Crystals that contain oxygen: net spin moments per atom

For 10 crystals that contain oxygen, the net spin moments per atom were calculated with RPBE using SIESTA, and the results are collected in the table below. The crystal structures had been relaxed with PBEsol before these calculations were carried out. The mean atomic mass needs no calculation, since it follows from the formula alone.

| crystal | structure | mean atomic mass (u) | net moment per atom (μB) |
|---|---|---|---|
| LiMnO2 | Fddd | 23.5 | 0.00 |
| CsGaRe2O6 | P4/mmm | 67.1 | 0.03 |
| Ca2CdNiO6 | P4/mmm | 34.7 | 0.17 |
| RuPbO3 | I4/mcm | 71.3 | 0.24 |
| Ba2CoHgO4 | P4/mmm | 74.8 | 0.24 |
| TiNbV2O8 | Immm | 30.9 | 0.25 |
| Ba2MnMoO6 | Fm-3m | 52.2 | 0.37 |
| VCoPb2O6 | Pmm2 | 62.0 | 0.40 |
| YCrO3 | Pnma | 37.8 | 0.60 |
| VMnO3 | R32 | 30.8 | 1.20 |

The mean atomic mass and the net spin moment per atom do not appear to be related in any clear way for these crystals.